The table below lists the electron affinity and minimum direct gap of 18 films with (11-20) faces that contain sulfur, all calculated with r2SCAN in VASP.

| crystal | crystal structure | film | electron affinity (eV) | minimum direct gap (eV) |
|---|---|---|---|---|
| CdHgTeS(11-20) | P3m1 | 8.7 Å | 4.3 | 1.42 |
| In4CdSb4S(11-20) | R3m | 6.8 Å | 4.3 | 0.84 |
| Hg2SeS(11-20) | P3m1 | 4.2 Å | 4.0 | 1.60 |
| CdHgSeS(11-20) | R3m | 4.3 Å | 4.0 | 1.89 |
| ZnHgS2(11-20) | R3m | 4.0 Å | 3.9 | 2.21 |
| Ga4CdAs4S(11-20) | R3m | 8.0 Å | 3.8 | 1.71 |
| PbS(11-20) | P6_3mc | 6.2 Å | 3.8 | 1.45 |
| Cd5Te4S(11-20) | R3m | 4.5 Å | 3.3 | 2.39 |
| CdPbTeS(11-20) | R3m | 4.2 Å | 3.3 | 2.48 |
| Sn2Pb3Se4S(11-20) | R3m | 4.2 Å | 3.2 | 1.57 |
| Pb2TeS(11-20) | R-3m | 4.4 Å | 3.2 | 1.93 |
| CdPbSeS(11-20) | R3m | 8.1 Å | 3.1 | 2.15 |
| MgZn4S5(11-20) | R3m | 5.8 Å | 3.1 | 3.25 |
| MgZn4SeS4(11-20) | R3m | 3.9 Å | 3.0 | 3.18 |
| YTlS2(11-20) | R-3m | 4.0 Å | 2.8 | 2.90 |
| KYS2(11-20) | R-3m | 10.1 Å | 2.2 | 2.42 |
| BaNa2S2(11-20) | P-3m1 | 6.8 Å | 1.8 | 2.62 |
| RbYS2(11-20) | R-3m | 8.2 Å | 1.8 | 2.89 |

For the 3 crystals in the table that contain yttrium, the electron affinity averages 2.3 eV. The other crystals have a mean electron affinity of 3.5 eV. There is a general tendency in the table for the minimum direct gap to decrease as the electron affinity increases. Contrary to this tendency, ZnHgS2(11-20) has a larger electron affinity than Sn2Pb3Se4S(11-20) (3.9 eV against 3.2 eV), while its minimum direct gap is larger (2.21 eV against 1.57 eV).